**Computed effective electron mass and formation energy of crystals that contain iodine**

The values in the table were obtained from PBE calculations in Quantum ESPRESSO 7.5 and cover the effective electron mass and formation energy of 13 crystals that contain iodine. Unlike the other columns, the mean atomic mass did not come from the calculations. It followed directly from the formula.

```
crystal	structure	electron mass (mₑ)	mean atomic mass (u)	formation energy (eV/atom)
Sr2I2O	Cmmm	0.659	89	-2.0191
Cs6I4O	R-3c	0.357	120	-1.5095
Na3LiI4	P-43m	0.360	73	-1.3255
Cs6IBrO2	P4/mmm	0.340	104	-1.2810
Cs4ZrSnI12	R-3m	0.457	126	-1.2436
KTlI2	P-3m1	0.381	124	-1.1721
Cs2SnI4Br2	I4/mmm	0.329	117	-1.1542
LiPb2IO6	Fm-3m	0.866	64	-0.9666
KNa2SbI6	P4/m	0.130	97	-0.9152
NaPb2IO6	Fm-3m	0.760	66	-0.9082
KPb2IO6	Fm-3m	0.403	68	-0.8002
LiNiIO6	P312	2.641	32	-0.7202
NaCu2AuHg2I8	F222	0.176	126	-0.4464
```

The highest formation energy in the table was found for NaCu2AuHg2I8 (-0.4464 eV/atom), the lowest formation energy for Sr2I2O (-2.0191 eV/atom). No clear connection between the mean atomic mass and the formation energy was found in this set. The formation energy increased step by step along LiPb2IO6 -0.9666 eV/atom, NaPb2IO6 -0.9082 eV/atom, KPb2IO6 -0.8002 eV/atom, where only one element changed, going down its group.